The table lists volume per atom and elastic constant C33 for 7 crystals that contain gallium. All values were calculated with r2SCAN in VASP.

```
crystal     structure  volume per atom (Å³)  C33 (GPa)
AlGa2N3          P3m1                 11.10        427
Y3GaN4           R-3m                 13.32        343
Ga4SeC2S          I-4                 16.43        165
AlGaSbP          P3m1                 24.43        155
Al2GaP3         I-4m2                 20.41        139
Al2GaSbAs2       P3m1                 25.01        137
GaHgSbS           R3m                 27.58        111
```

GaHgSbS and AlGa2N3 mark the two ends of the volume per atom range. The value is 27.58 Å³ for GaHgSbS and 11.10 Å³ for AlGa2N3. A larger volume per atom tends to go with a lower elastic constant C33. This is a tendency, not a strict rule.

AlGaSbP and Al2GaP3 go against this tendency. AlGaSbP has the larger volume per atom of the two (24.43 Å³ against 20.41 Å³). Yet its elastic constant C33 is higher: 155 GPa against 139 GPa. Mean volume per atom: 25.67 Å³ for the 3 crystals that contain antimony, 15.31 Å³ for the rest.